Here you will find 9 crystals of space group Immm, each with its density, formation energy and mean nearest-neighbour distance as calculated in MACE at the MACE-MPA-0 level.

| crystal | density (g/cm³) | formation energy (eV/atom) | mean nearest-neighbour distance (Å) |
|---|---|---|---|
| ZrHf2O6 | 9.073 | −3.5896 | 2.20 |
| Hf2SiGeO8 | 7.594 | −2.8858 | 1.87 |
| Pb3SeS2 | 7.491 | −0.5522 | 3.02 |
| ZrHf2Se6 | 7.356 | −1.0134 | 2.77 |
| Ge2PbTe3 | 6.779 | −0.1781 | 3.03 |
| ZrHf2S6 | 5.828 | −1.2705 | 2.69 |
| Zr3SnO8 | 5.451 | −3.0408 | 2.11 |
| BaS2 | 3.499 | −1.4102 | 2.49 |
| NaLi5MnCl8 | 2.229 | −1.7695 | 2.58 |

Looking at the formation energy, ZrHf2O6 is at the low end of the table with −3.5896 eV/atom and Ge2PbTe3 at the high end with −0.1781 eV/atom. As a rule, the mean nearest-neighbour distance and the formation energy go up together here, though not in every case.

ZrHf2O6 and Hf2SiGeO8 go against this: ZrHf2O6 has a mean nearest-neighbour distance of 2.20 Å and Hf2SiGeO8 one of 1.87 Å, but the formation energy is −3.5896 eV/atom for ZrHf2O6 and −2.8858 eV/atom for Hf2SiGeO8, so that of ZrHf2O6 is lower. Splitting the table helps here: 3 crystals contain oxygen, with a mean formation energy of −3.1721 eV/atom, against −1.0323 eV/atom for the others.